This table shows the maximum shift of a host atom, maximum gap near the Fermi level and outward shift of the neighbours of 10 tungsten vacancies. None of the values is measured: all were calculated in VASP with PBE.

| crystal | crystal structure | defect | max. shift of a host atom (Å) | max. gap near the Fermi level (eV) | mean outward shift of neighbours (Å) |
|---|---|---|---|---|---|
| WS3 | P4/ncc | W vacancy, cell of 31 atoms | 2.73 | 0.3 | −0.512 |
| WO3 | P-1 | W vacancy (site 3 of 4), cell of 31 atoms | 1.84 | 0.7 | −0.356 |
| MgZnW2O8 | P2 | W vacancy (site 2 of 2), cell of 23 atoms | 1.69 | 2.5 | −0.202 |
| Li2NiW2O8 | P-1 | W vacancy, cell of 25 atoms | 0.46 | 0.4 | 0.289 |
| GaCuW2O8 | P2 | W vacancy (6-fold site), cell of 23 atoms | 0.39 | 1.8 | 0.216 |
| HfWO5 | Pmma | W vacancy, cell of 27 atoms | 0.36 | 1.1 | 0.145 |
| WMoO6 | P4mm | W vacancy, cell of 31 atoms | 0.28 | 1.7 | −0.006 |
| WTeO6 | R-3 | W vacancy, +1% biaxial strain in the (0001) plane, cell of 31 atoms | 0.21 | 0.4 | −0.092 |
| WTe2 | – | W vacancy, sheet, cell of 35 atoms | 0.16 | 0.5 | −0.123 |
| WS2 | – | W vacancy, sheet, cell of 35 atoms | 0.08 | 0.7 | 0.064 |

Of all the crystals listed, the W vacancy in MgZnW2O8 has the largest maximum gap near the Fermi level, at 2.5 eV. The smallest maximum gap near the Fermi level belongs to the W vacancy in WS3, at 0.3 eV. The maximum gap near the Fermi level and the outward shift of the neighbours seem to vary independently of each other in this table. The mean maximum gap near the Fermi level is 1.2 eV for the 7 crystals that contain oxygen, and 0.5 eV for those that do not.